### Results for point defects in crystals that contain oxygen: maximum shift of a host atom and outward shift of the neighbours

This table lists the maximum shift of a host atom and outward shift of the neighbours of 9 point defects in crystals that contain oxygen, calculated with PBEsol in the unnamed code.

| crystal | crystal structure | defect | max. shift of a host atom (Å) | mean outward shift of neighbours (Å) |
|---|---|---|---|---|
| InGaZnO4 | R3m | Ga-on-Zn antisite, cell of 28 atoms | 0.10 | -0.09 |
| MgSnO2 | P2_1/m | Sn vacancy, cell of 31 atoms | 0.63 | 0.22 |
| NbO | Pm-3m | O vacancy, cell of 23 atoms | 0.09 | -0.09 |
| Cu6SnO8 | Fm-3m | O vacancy, cell of 29 atoms | 0.27 | -0.13 |
| LuGaO3 | Cm | Ga vacancy (4-fold site), cell of 29 atoms | 0.41 | 0.33 |
| Zn2Cd3O5 | R-3m | Cd-on-Zn antisite, cell of 30 atoms | 0.12 | 0.12 |
| NbVO4 | P2_1/c | Nb vacancy, cell of 35 atoms | 0.25 | 0.16 |
| Co3O4 | Fd-3m | Co vacancy (6-fold site), cell of 27 atoms | 0.20 | 0.16 |
| MgZn3O4 | Cm | Zn vacancy (site 1 of 3), −2.4% biaxial strain in the (11-20) plane, cell of 31 atoms | 0.49 | 0.21 |

Crystals with a larger outward shift of the neighbours tend to have a larger maximum shift of a host atom as well. Compare the Cd-on-Zn antisite in Zn2Cd3O5 with the O vacancy in Cu6SnO8. Although the outward shift of the neighbours of the Cd-on-Zn antisite in Zn2Cd3O5 is larger (0.12 Å against -0.13 Å), its maximum shift of a host atom is smaller, at 0.12 Å against 0.27 Å. The Sn vacancy in MgSnO2 comes out on top for maximum shift of a host atom with 0.63 Å, while the O vacancy in NbO sits at the bottom with 0.09 Å.